Ionisation energy and electron affinity for a set of single layers

Calculated with r2SCAN in VASP 6.6.1, the ionisation energy and electron affinity of 16 single layers are collected in the table below. Structures used here had been relaxed beforehand with rev-vdW-DF2.

| crystal | ionisation energy (eV) | electron affinity (eV) |
|---|---|---|
| VCl3 | 6.53 | 5.981 |
| Ag2ReCl6 | 6.71 | 5.267 |
| CrBr3 | 6.96 | 4.790 |
| CrAgP2Se6 | 5.68 | 4.567 |
| PbBi2Te4 | 5.61 | 4.269 |
| MoS2 | 6.12 | 4.259 |
| BAs | 5.12 | 4.122 |
| GeBi2Te4 | 5.37 | 4.091 |
| MoTe2 | 5.00 | 3.811 |
| CdSnP2S6 | 5.86 | 3.700 |
| Si3H | 4.78 | 3.675 |
| LiH2NO3 | 6.54 | 3.628 |
| GeSe | 4.61 | 3.306 |
| GeS | 5.17 | 3.236 |
| Ge2SeS | 4.80 | 3.190 |
| SnS | 4.79 | 2.960 |

Of all entries, CrBr3 has the highest ionisation energy at 6.96 eV, while GeSe has the lowest at 4.61 eV. Crystals with a higher ionisation energy mostly have a larger electron affinity as well, though not in every case.

Compare LiH2NO3 with PbBi2Te4. The ionisation energy of LiH2NO3 is higher (6.54 eV against 5.61 eV), yet its electron affinity (3.628 eV) is smaller than that of PbBi2Te4 (4.269 eV). CdSnP2S6 and BAs form a further exception. CdSnP2S6 has the higher ionisation energy (5.86 eV against 5.12 eV), yet its electron affinity (3.700 eV) is smaller than that of BAs (4.122 eV). The 4 crystals that contain germanium have a mean ionisation energy of 4.99 eV. The others average 5.81 eV. Similar ionisation energy does not guarantee similar electron affinity: VCl3 (6.53 eV, 5.981 eV) and LiH2NO3 (6.54 eV, 3.628 eV) are a case in point.